In the table below are the Young's modulus, bulk modulus and minimum optical phonon frequency of 15 crystals of space group P2. These values were not taken from elsewhere but calculated by us with PET-OMat-S in UPET 0.3.1.

\begin{tabular}{lrrr}
\hline
crystal & Young's modulus (GPa) & bulk modulus (GPa) & min. optical phonon at Γ (cm⁻¹) \\
\hline
Co3Ir4Ru & 375.1 & 224.41 & 83.17 \\
MgZnW2O8 & 161.9 & 136.11 & 105.77 \\
Ti2Al5Ag & 79.6 & 95.63 & 54.10 \\
ZrHf2MoO8 & 112.7 & 166.33 & 107.34 \\
Na6WSiO8 & 72.4 & 56.78 & 72.23 \\
Zr2TiMoSi8 & 245.1 & 141.46 & 158.07 \\
TaNbVSi6 & 305.5 & 175.70 & 132.21 \\
HfMn3Fe3Ge6 & 204.4 & 130.90 & 73.87 \\
MgCdW2O8 & 138.6 & 124.46 & 93.44 \\
NiAuSn6Bi2 & 35.7 & 48.20 & 36.83 \\
TiTaNbSi6 & 289.7 & 164.34 & 120.17 \\
MgZnMo2O8 & 100.7 & 126.38 & 97.50 \\
Ti2Al5Pt & 102.0 & 120.06 & 68.94 \\
MgHgW2O8 & 108.5 & 115.92 & 78.71 \\
TaNbWSi6 & 326.0 & 191.04 & 131.10 \\
\hline
\end{tabular}

- Among these crystals, Zr2TiMoSi8 has the highest minimum optical phonon frequency, at 158.07 cm⁻¹, while NiAuSn6Bi2 has the lowest, at 36.83 cm⁻¹.
- The table suggests that a higher bulk modulus goes, more often than not, with a higher minimum optical phonon frequency.
- The comparison between Co3Ir4Ru and Zr2TiMoSi8 runs the other way. Although the bulk modulus of Co3Ir4Ru is higher, at 224.41 GPa against 141.46 GPa, its minimum optical phonon frequency is lower, at 83.17 cm⁻¹ against 158.07 cm⁻¹.
- Along MgZnW2O8 105.77 cm⁻¹, MgCdW2O8 93.44 cm⁻¹, MgHgW2O8 78.71 cm⁻¹, where only one element is replaced by the next one down its group, each step brings a drop in the minimum optical phonon frequency.
- For the rest of the table the mean minimum optical phonon frequency is 79.97 cm⁻¹, whereas for the 5 crystals that contain silicon it is 122.76 cm⁻¹.